Listed below are 17 elemental crystals with their mean nearest-neighbour distance, density, minimum optical phonon frequency and maximum zone-centre phonon frequency without LO shift, as obtained from MACE-MPA-0 calculations in MACE 0.3.16.

```
crystal	structure	mean nearest-neighbour distance (Å)	density (g/cm³)	min. optical phonon at Γ (cm⁻¹)	max. phonon at Γ, no LO shift (cm⁻¹)
C	P6_3/mmc	1.550	3.46	565.03	1233
Fe	hcp	2.409	9.22	163.62	201
Co	hcp	2.476	9.00	151.23	246
Co	P6_3/mmc	2.483	8.99	98.93	240
Ni	hcp	2.487	8.94	135.08	284
Os	hcp	2.686	22.18	158.94	171
Rh	P6_3/mmc	2.710	12.11	94.00	226
Ir	hcp	2.727	22.10	99.85	178
Re	hcp	2.755	20.36	72.96	111
W	hcp	2.759	18.36	-50.80	142
Nb	hcp	2.861	8.21	-62.47	195
Sb	R-3m	2.933	6.25	123.77	163
Au	hcp	2.937	18.08	38.50	129
Au	R-3m	2.940	18.08	34.84	114
Ag	hcp	2.940	9.94	62.43	146
Lu	hcp	3.416	10.00	52.61	71
La	P6_3/mmc	3.733	6.23	30.39	75
```

The table shows a tendency for the maximum zone-centre phonon frequency without LO shift to be lower in crystals whose mean nearest-neighbour distance is larger. The tendency does not hold in every case. Compare Ag and Re: the former has the larger mean nearest-neighbour distance (2.940 Å against 2.755 Å), but its maximum zone-centre phonon frequency without LO shift is higher (146 cm⁻¹ against 111 cm⁻¹). The largest mean nearest-neighbour distance in the table belongs to La (3.733 Å), the smallest mean nearest-neighbour distance to C (1.550 Å). Phonon frequencies below zero in this table are imaginary frequencies written as negative numbers. A structure with such frequencies is not stable in this form.